**Point defects in crystals that contain sulfur compared by substitution energy, change in volume per atom and distance to the site's neighbours**

Below are 8 point defects in crystals that contain sulfur with their substitution energy, change in volume per atom and distance to the site's neighbours, all computed with MACE-MPA-0 using MACE.

| crystal | crystal structure | defect | substitution energy (eV) | change in volume (%) | mean distance to neighbours (Å) |
|---|---|---|---|---|---|
| BaSn3S4 | Pm | Al-doped, cell of 32 atoms | -0.47 | -0.1 | 2.2174 |
| NiS2 | Pa-3 | Co-doped, cell of 24 atoms | -0.27 | -1.3 | 2.3052 |
| Zn4SeS3 | P-43m | Mg-doped, cell of 32 atoms | -1.08 | 0.9 | 2.4730 |
| ZnS | wurtzite | Cd-doped, cell of 36 atoms | 0.45 | 1.5 | 2.5296 |
| Lu2CdS4 | spinel | Ag-doped, cell of 28 atoms | 1.13 | 0.8 | 2.6041 |
| Zn3Cd8HgSe10S2 | P1 | Sb-doped, cell of 24 atoms | 1.60 | 1.7 | 2.6914 |
| La4Se3S | Pm-3m | N-doped, cell of 32 atoms | 2.18 | -1.3 | 2.7180 |
| MgCd3S4 | P2_1/m | Te-doped, cell of 32 atoms | 0.92 | 2.3 | 2.8866 |

In this table, a larger distance to the site's neighbours usually comes with a higher substitution energy. The tendency fails for Te-doped MgCd3S4 compared with Sb-doped Zn3Cd8HgSe10S2. Its distance to the site's neighbours is larger (2.8866 Å against 2.6914 Å), but its substitution energy is lower (0.92 eV against 1.60 eV).

Crystals that contain cadmium (3 in the table) average 1.22 eV in substitution energy, while the others average 0.16 eV. N-doped La4Se3S has the highest substitution energy in the table (2.18 eV), and Mg-doped Zn4SeS3 has the lowest substitution energy (-1.08 eV). The defects are neutral, and their energies are for atoms exchanged with the pure elements.